Table of transverse speed of sound, longitudinal speed of sound and maximum zone-centre phonon frequency without LO shift for crystals of space group R-3

Below are the transverse speed of sound, longitudinal speed of sound and maximum zone-centre phonon frequency without LO shift of 18 crystals of space group R-3. All values were calculated with PBEsol using VASP 6.6.1.

```
crystal    transverse speed of sound (km/s)  longitudinal speed of sound (km/s)  max. phonon at Γ, no LO shift (cm⁻¹)
CsNbF6                                 1.33                               2.229                                   658
LiNbCl6                                1.94                               3.180                                   362
MgTiSe3                                2.40                               4.610                                   300
La2ZrPbO6                              2.54                               4.724                                   638
MgPdF6                                 2.66                               4.223                                   596
ZrCdO3                                 2.69                               5.764                                   630
La2O3                                  2.80                               5.139                                   539
AlInS3                                 2.97                               5.812                                   377
CsAlC2O6                               3.02                               5.474                                  1437
NaNbO3                                 3.09                               5.680                                   778
MgGeS3                                 3.14                               5.983                                   366
MgSnO3                                 3.75                               6.782                                   615
MgHfB2O6                               3.87                               6.860                                  1226
MgSiS3                                 4.01                               7.202                                   462
Li2TaNbO6                              4.06                               6.833                                   890
CaTiO3                                 4.09                               7.844                                   691
Al6TeO12                               5.04                               9.067                                   786
MgSiO3                                 5.77                               9.901                                   776
```

On the whole, the transverse speed of sound follows the longitudinal speed of sound upward, although some crystals may not fit the trend. The trend does not hold for ZrCdO3 compared with CsAlC2O6. With 5.764 km/s against 5.474 km/s, ZrCdO3 has the higher longitudinal speed of sound, but its transverse speed of sound of 2.69 km/s is lower than that of CsAlC2O6, which is 3.02 km/s. A further exception is AlInS3 compared with NaNbO3. Although the longitudinal speed of sound of AlInS3 is higher (5.812 km/s versus 5.680 km/s), its transverse speed of sound is lower (2.97 km/s versus 3.09 km/s). At the top end of the transverse speed of sound column is MgSiO3 (5.77 km/s), and at the bottom end is CsNbF6 (1.33 km/s).